# Crystals that contain zinc: calculated Poisson's ratio, mean nearest-neighbour distance and elastic constant C13

Calculations with PBE in SIESTA were carried out for 6 crystals that contain zinc, and the resulting Poisson's ratio, mean nearest-neighbour distance and elastic constant C13 are collected below.

| crystal | structure | Poisson's ratio | mean nearest-neighbour distance (Å) | C13 (GPa) |
|---|---|---|---|---|
| ZnCuO2 | R3m | 0.41 | 1.9702 | 105 |
| MgZnNF | P3m1 | 0.34 | 1.9770 | 61 |
| MgZn2CdO4 | P3m1 | 0.37 | 2.0195 | 91 |
| ZnGeN2 | R-3m | 0.26 | 2.1141 | 83 |
| HgZnTe2 | R3m | 0.32 | 2.7492 | 26 |
| ZnCd2 | I4/mmm | 0.45 | 2.9685 | 46 |

- On the whole, the mean nearest-neighbour distance is smaller where the elastic constant C13 is higher, although the tendency is not strict.
- One departure from this is found for MgZn2CdO4 compared with MgZnNF. The elastic constant C13 is higher for MgZn2CdO4 (91 GPa against 61 GPa), but the mean nearest-neighbour distance is larger (2.0195 Å against 1.9770 Å).
- The mean nearest-neighbour distance is largest for ZnCd2, with 2.9685 Å, and smallest for ZnCuO2, with 1.9702 Å.